**Volume per atom and lattice parameter c for crystals of space group P3_121 that contain oxygen**

The table below covers 7 crystals of space group P3_121 that contain oxygen. For each one it gives the volume per atom and lattice parameter c as I computed them with LDA in the unnamed plane-wave code.

| crystal | volume per atom (Å³) | c (Å) |
|---|---|---|
| SrCoO2 | 13.7 | 6.45 |
| BaCoO2 | 15.1 | 6.65 |
| HfO2 | 23.8 | 6.68 |
| GeO2 | 12.9 | 5.61 |
| SiO2 | 12.2 | 5.37 |
| TiO2 | 19.1 | 6.22 |
| SnO2 | 14.9 | 6.09 |

I get the largest volume per atom for HfO2, 23.8 Å³, and the smallest volume per atom for SiO2, 12.2 Å³. In general, the volume per atom and the lattice parameter c go up together here. Where the volume per atom is larger, the lattice parameter c tends to be larger too. It doesn't hold for every pair. For TiO2 I get a volume per atom of 19.1 Å³ and a lattice parameter c of 6.22 Å, for SrCoO2 a volume per atom of 13.7 Å³ and a lattice parameter c of 6.45 Å, so TiO2 has the larger volume per atom but its lattice parameter c is smaller.